We calculated the band gaps of 9 crystals of space group P-1 with rev-vdW-DF2, using VASP, and the results are collected in the following table. The structures entering these calculations had been optimized with r2SCAN+D3(BJ). The values of the mean atomic mass derive from the formula of each crystal, not from the calculations.

```
crystal        mean atomic mass (u)  band gap (eV)
H7C14N2F                       9.26           0.23
H5C9SClO                      11.57           1.28
C4S3N5                        17.85           0.00
H7C14N2Cl                      9.94           0.15
H5C9Cl                         9.91           1.13
PtH12C12N2Cl4                 16.81           0.85
ZrHf3Se8                     104.87           0.38
NiH12C12N2Cl4                 12.41           0.61
PdH12C12N2Cl4                 13.95           1.14
```

We find no systematic dependence of the mean atomic mass on the band gap among these crystals. Down the group, the band gap does not change monotonically: NiH12C12N2Cl4 0.61 eV, PdH12C12N2Cl4 1.14 eV, PtH12C12N2Cl4 0.85 eV. Those 6 crystals that contain chlorine show a mean band gap of 0.86 eV, whereas the others show 0.20 eV. Of all entries, H5C9SClO shows the largest band gap, 1.28 eV, and C4S3N5 the smallest, 0.00 eV.